### Crystals that contain caesium and their calculated volume per atom and Poisson's ratio

Calculations with PET-OMat-S in UPET 0.3.1 give the volume per atom and Poisson's ratio for the 19 crystals that contain caesium in the table below.

| crystal | structure | volume per atom (Å³) | Poisson's ratio |
|---|---|---|---|
| CsCaF3 | cubic perovskite | 19.2 | 0.259 |
| Cs4NbBiCl12 | R-3m | 37.2 | 0.262 |
| CsK3Cl4 | R-3m | 35.2 | 0.267 |
| CsLaS2 | R-3m | 33.1 | 0.267 |
| Cs4Sb3P3 | Cm | 45.3 | 0.279 |
| CsOs2S6 | Fd-3m | 25.3 | 0.283 |
| Cs7K5In2As6 | Pm | 42.2 | 0.289 |
| Cs2NaCoF6 | Fm-3m | 16.9 | 0.304 |
| Cs2MgPbBr6 | P4/mmm | 38.3 | 0.305 |
| CsCdI2Cl | Pmmm | 39.2 | 0.306 |
| Cs2SnPbCl6 | P4/mmm | 36.8 | 0.315 |
| Cs4Cd3PbBr12 | Im-3m | 37.3 | 0.316 |
| CsRbAl2Cl6 | F-43m | 29.3 | 0.319 |
| Cs2Li2Br3Cl | P4mm | 33.6 | 0.327 |
| Cs2SiF6 | Fm-3m | 20.6 | 0.338 |
| CsHg4As3 | P4/mmm | 29.5 | 0.352 |
| Cs2ZrPCl | P-6m2 | 40.6 | 0.354 |
| Cs2CuPbBr6 | Fm-3m | 34.7 | 0.363 |
| Cs5AgSe3 | P-62m | 48.1 | 0.414 |

If we sort the crystals by Poisson's ratio, their volume per atom follows no clear pattern. Take CsCaF3 and Cs4NbBiCl12: their Poisson's ratios (0.259 and 0.262) are close, while their volumes per atom (19.2 Å³ and 37.2 Å³) are clearly apart.